Table: volume per atom and lattice parameter c of crystals of space group P-4m2 that contain nitrogen

Below are 6 crystals of space group P-4m2 that contain nitrogen. Their volume per atom and lattice parameter c come from calculations with MS2, run in GPAW. The mean atomic mass is not a calculated result. It follows directly from the formula of each crystal.

| crystal | volume per atom (Å³) | c (Å) | mean atomic mass (u) |
|---|---|---|---|
| ScInN2 | 14.99 | 4.8529 | 46.9 |
| ScAlN2 | 12.41 | 4.6605 | 25.0 |
| AlBN2 | 8.05 | 4.1276 | 16.5 |
| GaInN2 | 13.58 | 4.8072 | 53.1 |
| InBN2 | 9.88 | 4.6811 | 38.4 |
| GaAlN2 | 11.13 | 4.4538 | 31.2 |

The largest lattice parameter c in this set belongs to ScInN2, and the smallest lattice parameter c belongs to AlBN2. Their values are 4.8529 Å and 4.1276 Å. Compare the columns for lattice parameter c and mean atomic mass. Where the lattice parameter c is larger, the mean atomic mass is mostly higher too. The tendency does not hold everywhere. Take ScInN2 and GaInN2. The lattice parameter c of ScInN2 is 4.8529 Å and that of GaInN2 is 4.8072 Å, so ScInN2 has the larger lattice parameter c. Even so, the mean atomic mass of ScInN2 is lower than that of GaInN2, 46.9 u compared with 53.1 u. Of the crystals in the table, 3 contain indium. These have a mean lattice parameter c of 4.7804 Å. The other crystals have a mean of 4.4140 Å.